**Computed defect formation energy and gap between filled and empty levels across point defects in crystals that contain fluorine**

Below are the defect formation energy and gap between filled and empty levels for 8 point defects in crystals that contain fluorine, calculated with LDA as implemented in VASP.

```
crystal     crystal structure                                                     defect  defect formation energy (eV)  gap between filled and empty levels (eV)
SrF2                 fluorite                                F vacancy, cell of 23 atoms                           7.0                                       0.1
Na2FeCoF6                C2/m  F vacancy (next to 1 Co, 1 Fe and 2 Na), cell of 29 atoms                           5.2                                       0.0
NiPtF6                    R-3                               Pt vacancy, cell of 31 atoms                           4.9                                       0.0
Tl4GeSnF12              P-3m1                 F vacancy (next to 1 Sn), cell of 35 atoms                           4.6                                       0.2
MgZnF4                   Cmmm                        Zn-on-Mg antisite, cell of 24 atoms                           4.0                                       4.3
SnF2               P2_12_12_1                          Cu interstitial, cell of 25 atoms                           2.5                                       0.0
Sr2CaF6                 P-3m1                        Sr-on-Ca antisite, cell of 36 atoms                           0.1                                       6.9
Cs2YAgF6                Fm-3m                         Y-on-Ag antisite, cell of 40 atoms                          -2.2                                       0.0
```

The defect formation energy does not follow the gap between filled and empty levels in any clear way in this set. For all of these, the defects are neutral and the energies are referenced to atoms exchanged with the pure elements.